Crystals that contain aluminium: band gaps

We calculated the band gaps of 7 crystals that contain aluminium with TASK, using GPAW 26.7.0. The values are collected below. Structures come from an earlier relaxation with r2SCAN. The mean atomic mass is not a calculated result. It follows from the formula.

| crystal | structure | band gap (eV) | mean atomic mass (u) |
|---|---|---|---|
| YScAlN3 | Imm2 | 1.42 | 33.8 |
| YAlN2 | C2/m | 2.08 | 36.0 |
| AlInAs2 | I-42d | 2.07 | 72.9 |
| AlAgSiTe3Se | P1 | 2.28 | 89.2 |
| AlAgO2 | R-3m | 2.35 | 41.7 |
| Sr2TaAlO6 | Fm-3m | 4.73 | 47.9 |
| Al3Ga5As8 | Cm | 1.89 | 64.3 |

No clear trend connects the mean atomic mass with the band gap here. Across the table the band gap ranges from 1.42 eV for YScAlN3 to 4.73 eV for Sr2TaAlO6.